Recorded below are the density and minimum optical phonon frequency of 19 crystals of four elements. Every value was calculated with PBEsol using the unnamed code.

| crystal | structure | density (g/cm³) | min. optical phonon at Γ (cm⁻¹) |
|---|---|---|---|
| VMo2SiC4 | P3m1 | 5.68 | 114 |
| TiTaSi2Ge2 | C2 | 8.03 | 113 |
| Ti2Ta2VN5 | P-6m2 | 9.83 | 84 |
| Co2PtRuSi8 | Pmmm | 6.39 | 80 |
| CoCuAgSn | Pmmm | 10.00 | 78 |
| Al3GaP2N2 | P3m1 | 3.29 | 73 |
| Al3AgPtRh | P4mm | 9.33 | 64 |
| Al4CoNiPt2 | Amm2 | 9.82 | 48 |
| AlGa2SbN2 | Imm2 | 5.13 | 45 |
| CaInAsSe | R3m | 4.09 | 29 |
| Ba6SiGeO2 | P4/mmm | 5.35 | 15 |
| Cs2Pb2I3Br3 | Pmmm | 4.83 | -25 |
| LuYZr2O7 | Imma | 6.61 | -30 |
| ZrHf2Pb3O9 | P4/mmm | 9.56 | -125 |
| BaCaSn2O6 | P4/mmm | 6.29 | -129 |
| LaLuAl2O6 | I-42m | 7.46 | -151 |
| CaGeCO | P3m1 | 3.48 | -189 |
| Ti2MnPbO6 | P4/mmm | 6.55 | -195 |
| LaZrNO2 | Pmma | 6.48 | -238 |

No clear relation between the minimum optical phonon frequency and the density appears in this table. No crystal in the table exceeds CoCuAgSn in density (10.00 g/cm³), and none falls below Al3GaP2N2 (3.29 g/cm³).

Where the table gives a negative phonon frequency, this is taken to be an imaginary one, signifying that the structure cannot be regarded as stable in this form. Calculations such as these leave open whether all of the crystals can be produced. Some exist only on paper.